# Crystals that contain silicon: density, bulk modulus and Young's modulus

The 9 crystals that contain silicon in the table below were treated with PET-OMat-S in UPET, and their calculated density, bulk modulus and Young's modulus are listed.

| crystal | structure | density (g/cm³) | bulk modulus (GPa) | Young's modulus (GPa) |
|---|---|---|---|---|
| Pd3W3SiGe2 | P-6 | 12.7 | 192 | 191.8 |
| NbWSi4 | Cmmm | 7.6 | 190 | 332.6 |
| Hf3TiSi8 | C222 | 7.1 | 132 | 218.8 |
| Ni2SiGe | Cm | 7.0 | 147 | 147.8 |
| ZrHfCu2Si4 | P4mm | 6.9 | 128 | 201.3 |
| Ti6TaNbSi8 | Fmmm | 5.4 | 139 | 140.0 |
| CoMoSi4 | R-3m | 5.2 | 162 | 199.8 |
| Si4Ge6SnPb | Cm | 4.9 | 58 | 92.5 |
| Si3Sb4 | P31c | 4.5 | 36 | 37.9 |

The highest density in the table is that of Pd3W3SiGe2 (12.7 g/cm³), and the lowest is that of Si3Sb4 (4.5 g/cm³). In general, the bulk modulus tends to be higher where the density is higher. This tendency is not without exceptions. Hf3TiSi8 has a higher density than CoMoSi4 (7.1 g/cm³ against 5.2 g/cm³), yet its bulk modulus is lower (132 GPa against 162 GPa).